The rows hold 13 crystals that contain sodium. Their mean nearest-neighbour distance and density are calculated values, obtained with vdW-DF-cx in SIESTA. The mean atomic mass is not a calculated result. It follows from the formula.

```
crystal       structure  mean nearest-neighbour distance (Å)  mean atomic mass (u)  density (g/cm³)
NaLiTaNbO6           R3                               1.9808                 39.98            5.798
Na2NiO2            Immm                               2.0692                 27.33            3.641
Na2V3TeS6         P-62m                               2.4550                 43.23            3.830
KNaF2              R-3m                               2.4797                 25.02            2.580
NaLiNbS2           P3m1                               2.5510                 37.39            3.173
Na5InS4          P2_1/m                               2.6589                 35.80            2.519
NaAlSi           P4/nmm                               2.7658                 26.02            2.064
NaBiS2           P4/mmm                               2.7822                 74.02            5.285
NaGaTe2          I4/mcm                               2.8679                 86.98            5.109
Cs2NaLaCl6       P4/mmm                               2.8995                 64.04            3.090
NaAu2       cubic Laves                               2.9454                138.98           11.329
Na2MgCd        P6_3/mmc                               3.0635                 45.67            2.783
NaPb3        Cu3Au type                               3.4621                161.15            9.120
```

The mean nearest-neighbour distance ranges from 1.9808 Å for NaLiTaNbO6 to 3.4621 Å for NaPb3. Mean nearest-neighbour distance and mean atomic mass go together, as a rule. A larger mean nearest-neighbour distance mostly comes with a higher mean atomic mass. NaAlSi breaks the tendency. With 2.7658 Å, its mean nearest-neighbour distance is larger than the 1.9808 Å of NaLiTaNbO6. Its mean atomic mass of 26.02 u is lower than the 39.98 u of NaLiTaNbO6. Here too the tendency fails. The mean nearest-neighbour distance of Na5InS4 (2.6589 Å) is larger than that of Na2V3TeS6 (2.4550 Å), but the mean atomic mass of Na5InS4 (35.80 u) is lower than that of Na2V3TeS6 (43.23 u). Compare Cs2NaLaCl6 (mean nearest-neighbour distance 2.8995 Å, mean atomic mass 64.04 u) with NaAu2 (mean nearest-neighbour distance 2.9454 Å, mean atomic mass 138.98 u). The mean nearest-neighbour distance is nearly equal, the mean atomic mass is not.